**Calculated ionisation energy, minimum direct gap and electron affinity of films with (110) faces**

The table below lists the ionisation energy, minimum direct gap and electron affinity of 8 films with (110) faces, as I calculated them with PBE in CP2K 2026.2. Before the calculations, the crystal structures had been relaxed with PBEsol.

```
crystal        crystal structure             film  ionisation energy (eV)  minimum direct gap (eV)  electron affinity (eV)
Na4H3F(110)               P4/mmm            9.5 Å                   4.342                    3.810                     0.6
ZnS(110)             zinc blende           13.3 Å                   6.029                    2.401                     3.6
GaAgTe2(110)               I-42d            8.9 Å                   4.821                    1.365                     3.6
YSc4N5(110)                 I4/m            5.1 Å                   3.895                    1.290                     2.8
Pb5TeS4(110)                I4/m            6.7 Å                   4.163                    0.793                     3.4
HgTe(110)            zinc blende            9.2 Å                   4.769                    0.665                     4.1
Ge(110)                     Ia-3  7.4 Å, H-capped                   4.498                    0.564                     3.9
K4NiPtH4(110)             P4/mmm            8.5 Å                   2.309                    0.239                     2.1
```

The electron affinity of HgTe(110), 4.1 eV, is the largest in the table, and that of Na4H3F(110), 0.6 eV, is the smallest. I find that a larger electron affinity usually goes with a higher ionisation energy here.

I note YSc4N5(110) and Na4H3F(110) as one departure from the rule. The electron affinity of YSc4N5(110) (2.8 eV) is larger than that of Na4H3F(110) (0.6 eV), and still its ionisation energy, 3.895 eV, is lower than 4.342 eV. A mean electron affinity of 3.7 eV is found for the 3 crystals that contain tellurium, against 2.6 eV for the remaining ones.